Exercise: volume per atom, minimum direct gap and density across crystals that contain tin

The table below lists the calculated volume per atom, minimum direct gap and density of 10 crystals that contain tin, obtained with r2SCAN+D3(BJ)-ATM in the unnamed code. Mean atomic masses need no calculation of this kind, since they follow from the formula.

```
crystal    structure  volume per atom (Å³)  minimum direct gap (eV)  density (g/cm³)  mean atomic mass (u)
Sn2Bi2O7       Fd-3m                13.549                      3.5             8.55                  69.8
SnO2            Pbcn                11.799                      2.1             7.07                  50.2
ZnAg2SnS4      I-42m                22.623                      0.7             4.85                  66.0
TiSnO4        I4_1md                11.211                      2.2             5.69                  38.4
HfSn3O8         C222                13.678                      3.3             6.70                  55.2
SnS2          P6_3mc                23.268                      1.9             4.35                  60.9
Sn2SeS3           Cm                24.113                      1.6             4.74                  68.8
Si2GeSnO8         Pm                 9.135                      3.3             5.69                  31.3
Si5SnC6         P3m1                11.151                      2.8             4.11                  27.6
Sn4Se5S3          Cm                25.360                      1.2             5.27                  80.5
```

If the rows are compared pairwise, the one with the larger volume per atom usually also has the higher mean atomic mass. SnS2 runs against this trend. Its volume per atom is larger than that of Sn2Bi2O7 (23.268 Å³ against 13.549 Å³), yet its mean atomic mass is lower (60.9 u against 69.8 u).